All values in the table come from PBE calculations in VASP 6.6.1, and they cover the maximum gap near the Fermi level and change in volume per atom of 9 point defects in crystals that contain zinc.

```json
[
  {"crystal": "Zn4Te2SeS", "crystal structure": "Amm2", "defect": "25% Cu", "max. gap near the Fermi level (eV)": 0.384, "change in volume (%)": -3.61},
  {"crystal": "MgZnTe2", "crystal structure": "P-4m2", "defect": "As-doped, cell of 32 atoms", "max. gap near the Fermi level (eV)": 1.392, "change in volume (%)": -1.46},
  {"crystal": "MgZn2CdO4", "crystal structure": "P3m1", "defect": "N-doped, cell of 32 atoms", "max. gap near the Fermi level (eV)": 0.378, "change in volume (%)": -0.11},
  {"crystal": "Zn2SiO4", "crystal structure": "I-42d", "defect": "Cu-doped, cell of 28 atoms", "max. gap near the Fermi level (eV)": 1.585, "change in volume (%)": -0.06},
  {"crystal": "Y4MgZnSe8", "crystal structure": "F-43m", "defect": "As-doped, cell of 28 atoms", "max. gap near the Fermi level (eV)": 0.314, "change in volume (%)": 0.06},
  {"crystal": "ZnCd2S3", "crystal structure": "P3m1", "defect": "Mn-doped, cell of 24 atoms", "max. gap near the Fermi level (eV)": 0.964, "change in volume (%)": 0.47},
  {"crystal": "Mg3ZnO4", "crystal structure": "P4/mmm", "defect": "Al-doped, cell of 32 atoms", "max. gap near the Fermi level (eV)": 2.209, "change in volume (%)": 0.70},
  {"crystal": "Mg2Zn2TeS3", "crystal structure": "Amm2", "defect": "Ga-doped, cell of 32 atoms", "max. gap near the Fermi level (eV)": 0.545, "change in volume (%)": 1.20},
  {"crystal": "Zn4TeSe3", "crystal structure": "P-43m", "defect": "In-doped, cell of 32 atoms", "max. gap near the Fermi level (eV)": 0.583, "change in volume (%)": 2.48}
]
```

No clear link shows up between the change in volume per atom and the maximum gap near the Fermi level in this set. Averaged over the 3 crystals that contain selenium, the maximum gap near the Fermi level comes to 0.427 eV. For the rest it is 1.179 eV.